# Table of effective electron mass and minimum direct gap for crystals of space group P2_1/m

This table holds calculated values for 16 crystals of space group P2_1/m. It gives their effective electron mass and minimum direct gap. PBE in GPAW was used.

| crystal | electron mass (mₑ) | minimum direct gap (eV) |
|---|---|---|
| LaLuO3 | 1.5 | 4.12 |
| BaTeCNCl | 1.6 | 2.73 |
| TlGeI3 | 0.4 | 2.04 |
| Ge2SnN4 | 0.2 | 0.91 |
| BaCNClO | 0.8 | 5.40 |
| K2Ge2Se5 | 0.4 | 1.83 |
| CsAsH2O4 | 0.6 | 3.94 |
| NaGeI3 | 0.5 | 2.44 |
| Ag2CO3 | 0.7 | 1.18 |
| SiGe | 0.3 | 0.67 |
| ZrGeO4 | 1.2 | 3.87 |
| ZrHfSe4 | 0.3 | 0.74 |
| Cu2BiSbS4 | 0.5 | 0.77 |
| Hf2GeN4 | 0.4 | 1.45 |
| ZrHfO4 | 0.9 | 4.33 |
| Ga6Se7 | 0.4 | 0.78 |

The effective electron mass is largest for BaTeCNCl (1.6 mₑ) and smallest for Ge2SnN4 (0.2 mₑ). The minimum direct gap and the effective electron mass tend to rise together. A larger minimum direct gap mostly goes with a larger effective electron mass. Compare BaCNClO and BaTeCNCl. BaCNClO has a larger minimum direct gap, 5.40 eV against 2.73 eV. Yet its effective electron mass is smaller, 0.8 mₑ against 1.6 mₑ. A further exception is TlGeI3 compared with Ag2CO3. The minimum direct gap of TlGeI3 is larger, 2.04 eV compared with 1.18 eV. Yet its effective electron mass, 0.4 mₑ, is smaller than the 0.7 mₑ of Ag2CO3. Among the crystals, 6 contain oxygen. On average, their effective electron mass is 0.9 mₑ. The remaining crystals average 0.5 mₑ. CsAsH2O4 and ZrGeO4 are close in minimum direct gap (3.94 eV and 3.87 eV). They are far apart in effective electron mass (0.6 mₑ and 1.2 mₑ).